For 7 crystals of space group P-4m2, VASP 6.6.1 calculations at the PBE0 level give the minimum direct gaps shown below. Structural relaxation used a different method, PBE. Unlike the other columns, mean atomic mass is taken from the formula rather than calculated.

| crystal | minimum direct gap (eV) | mean atomic mass (u) |
|---|---|---|
| In2SbP | 0.846 | 95.59 |
| SiGe2Sn | 1.098 | 73.01 |
| HgCdSe2 | 1.196 | 117.74 |
| Ga2SbP | 1.383 | 73.05 |
| Al2SbP | 1.951 | 51.67 |
| HfTiO4 | 4.613 | 48.39 |
| GaAlN2 | 4.677 | 31.18 |

Minimum direct gap ranges from 0.846 eV for In2SbP to 4.677 eV for GaAlN2. Crystals with a larger minimum direct gap mostly have a lower mean atomic mass. Against this tendency, the minimum direct gap of HgCdSe2 exceeds that of In2SbP (1.196 eV against 0.846 eV), while its mean atomic mass is higher: 117.74 u against 95.59 u. In the series Al2SbP 1.951 eV, Ga2SbP 1.383 eV, In2SbP 0.846 eV, one element moves down its group and the minimum direct gap falls at each step. For the 3 crystals that contain phosphorus, the mean minimum direct gap comes to 1.393 eV. The remaining crystals give 2.896 eV.